Density of states near the Fermi level and mean nearest-neighbour distance for a set of crystals that contain nitrogen

Calculations with r2SCAN in the unnamed plane-wave code gave the density of states near the Fermi level and mean nearest-neighbour distance of 6 crystals that contain nitrogen, which are listed in the table.

| crystal | DOS within 0.2 eV of the Fermi level (states/eV per atom) | mean nearest-neighbour distance (Å) |
|---|---|---|
| Ta6C2N (P312) | 0.295 | 2.167 |
| Mg6Zn2BN (P4/mmm) | 0.394 | 2.339 |
| HfNb2CN2 (P3m1) | 0.394 | 2.225 |
| HfTi3N4 (P4/mmm) | 0.409 | 2.099 |
| TiWN (P3m1) | 0.416 | 2.087 |
| V3GeN (Cmcm) | 0.701 | 2.099 |

A higher density of states near the Fermi level tended to go with a smaller mean nearest-neighbour distance in this table. Not every pair followed it. Mg6Zn2BN had a higher density of states near the Fermi level than Ta6C2N (0.394 states/eV per atom against 0.295 states/eV per atom), but a mean nearest-neighbour distance of 2.339 Å, which was larger than the 2.167 Å of Ta6C2N. The density of states near the Fermi level ranged from 0.295 states/eV per atom for Ta6C2N to 0.701 states/eV per atom for V3GeN.